**Crystals of three elements: density of states near the Fermi level, volume per atom and formation energy**

The 11 crystals of three elements in this table are compared by density of states near the Fermi level, volume per atom and formation energy. The calculations used PBEsol and were run in VASP.

```
crystal   structure  DOS within 0.2 eV of the Fermi level (states/eV per atom)  volume per atom (Å³)  formation energy (eV/atom)
TiTaN2        P-6m2                                                        0.6                10.129                     -1.4932
MnCdO3       I4/mcm                                                        0.1                10.135                     -1.4322
PtGeO2         R-3m                                                        0.4                12.187                     -0.7296
TmInAu2     Heusler                                                        2.5                20.340                     -0.6615
InH2F        P4/mmm                                                        0.1                15.182                     -0.6211
HfTi2Si3       Cmmm                                                        0.5                15.104                     -0.5678
Cd5Se4S        Immm                                                        0.3                21.896                     -0.4755
TaCr3Si4         R3                                                        0.9                12.820                     -0.3335
In3Au2Sn        R3m                                                        0.4                23.669                     -0.2336
Zn6As3P        R-3m                                                        0.2                19.350                      0.0554
RbLi4La      P6/mmm                                                        0.9                34.860                      0.2278
```

RbLi4La has the highest formation energy in the table (0.2278 eV/atom). The lowest formation energy is found for TiTaN2 (-1.4932 eV/atom). There is a general tendency for the volume per atom to be larger where the formation energy is higher. The tendency does not hold for TaCr3Si4 and TmInAu2. The formation energy of TaCr3Si4, -0.3335 eV/atom, is higher than that of TmInAu2, -0.6615 eV/atom, but its volume per atom, 12.820 Å³, is smaller than the 20.340 Å³ of TmInAu2. A further case is given by Zn6As3P, whose formation energy is 0.0554 eV/atom and thus higher than that of Cd5Se4S (-0.4755 eV/atom). Its volume per atom, however, is smaller: 19.350 Å³ for Zn6As3P against 21.896 Å³ for Cd5Se4S.